## Computed mean nearest-neighbour distance, density, formation energy and minimum direct gap, crystals of three elements

Below are the mean nearest-neighbour distance, density, formation energy and minimum direct gap for 9 crystals of three elements. All values are my own calculations, done with LDA in SIESTA 5.4.2.

```
crystal,mean nearest-neighbour distance (Å),density (g/cm³),formation energy (eV/atom),minimum direct gap (eV)
YScO3 (R-3),2.084,4.8,-4.01,4.6
NaScS2 (R-3m),2.614,2.9,-2.01,2.3
Cd2HgF6 (Immm),2.304,7.8,-2.22,2.1
In2Ge2O7 (C2/m),1.827,5.7,-1.84,1.9
Mg3Te2Se (P3m1),2.668,3.7,-0.95,1.9
MgSiN2 (P3m1),1.776,3.1,-1.33,1.8
Al2BP3 (Imm2),2.110,2.6,-0.41,1.0
Cd3Te2Se (P6_3mc),2.679,6.1,-0.29,0.3
AlIn4N5 (R3m),2.063,6.5,-0.57,0.2
```

The density ranges from 2.6 g/cm³ for Al2BP3 to 7.8 g/cm³ for Cd2HgF6. The minimum direct gap and the density do not appear to be related in any clear way here. LDA usually gives volumes slightly smaller than measured, so the densities here are likely slightly too high.